Listed below are 10 hafnium-doped crystals. For each, the change in volume per atom and substitution energy were calculated with r2SCAN+SOC, using the unnamed code.

```
crystal     crystal structure                      defect  change in volume (%)  substitution energy (eV)
TiNbAl2Ru4               R-3m  Hf-doped, cell of 32 atoms                  0.49                    -0.042
Zr3TaC4                 Pm-3m  Hf-doped, cell of 32 atoms                 -0.29                    -0.168
Y5Si3                P6_3/mcm  Hf-doped, cell of 32 atoms                 -1.66                     0.590
InN                  wurtzite  Hf-doped, cell of 36 atoms                  0.27                    -3.561
TiCoSi                  P-62m  Hf-doped, cell of 27 atoms                  1.31                     0.095
Zr6In2Co                P-62m  Hf-doped, cell of 27 atoms                 -0.23                     0.174
YC2                    I4/mmm  Hf-doped, cell of 24 atoms                 -3.14                     1.221
TaCo3              Cu3Au type  Hf-doped, cell of 32 atoms                  0.63                     0.122
ScAl2             cubic Laves  Hf-doped, cell of 24 atoms                 -0.78                     0.123
YP5                    P2_1/m  Hf-doped, cell of 36 atoms                 -2.62                     1.686
```

The largest change in volume per atom in the table belongs to Hf-doped TiCoSi, at 1.31 %. The smallest belongs to Hf-doped YC2, at -3.14 %. As a rule, a higher substitution energy comes with a smaller change in volume per atom. The trend is clear but not strict.

Hf-doped TiCoSi and Hf-doped InN form an exception. The substitution energy of Hf-doped TiCoSi is 0.095 eV, against -3.561 eV for Hf-doped InN. The change in volume per atom of Hf-doped TiCoSi is 1.31 %, which is larger than the 0.27 % of Hf-doped InN. Hf-doped TaCo3 and Hf-doped Zr3TaC4 form one more exception. With 0.122 eV, Hf-doped TaCo3 has a higher substitution energy than Hf-doped Zr3TaC4 with -0.168 eV. Even so, Hf-doped TaCo3 has a larger change in volume per atom, at 0.63 % against -0.29 %. The 3 crystals that contain yttrium have a mean change in volume per atom of -2.47 %. The other crystals have a mean of 0.20 %.